### Calculated volume per atom, density of states near the Fermi level, density and degree of spin polarisation near the Fermi level of crystals that contain tellurium

The table lists the volume per atom, density of states near the Fermi level, density and degree of spin polarisation near the Fermi level of 6 crystals that contain tellurium, calculated with LDA in VASP.

\begin{tabular}{lrrrrr}
\hline
crystal & structure & volume per atom (Å³) & DOS within 0.2 eV of the Fermi level (states/eV per atom) & density (g/cm³) & degree of spin polarisation (\%) \\
\hline
Zr6MnTe2 & P-62m & 20.119 & 1.05 & 7.86 & 2.5 \\
MnZnTeSe & R-3m & 18.974 & 0.51 & 7.15 & 5.9 \\
Mn2ZnTe3 & P-3m1 & 20.907 & 0.70 & 7.39 & 33.1 \\
Cr3Te & Fm-3m & 12.896 & 1.25 & 9.13 & 43.6 \\
CeTe & zinc blende & 42.926 & 5.64 & 5.18 & 80.8 \\
SmTe & NiAs type & 31.745 & 4.97 & 7.27 & 97.6 \\
\hline
\end{tabular}

With 5.64 states/eV per atom, CeTe showed the highest density of states near the Fermi level of all entries. At the other end, the density of states near the Fermi level of MnZnTeSe was 0.51 states/eV per atom. In most cases, a higher degree of spin polarisation near the Fermi level was accompanied by a higher density of states near the Fermi level. For MnZnTeSe and Zr6MnTe2, the relation was reversed: MnZnTeSe had the higher degree of spin polarisation near the Fermi level (5.9 %, compared with 2.5 %), yet its density of states near the Fermi level (0.51 states/eV per atom) was lower than that of Zr6MnTe2 (1.05 states/eV per atom). LDA usually gives volumes slightly smaller than measured, and so densities slightly too high.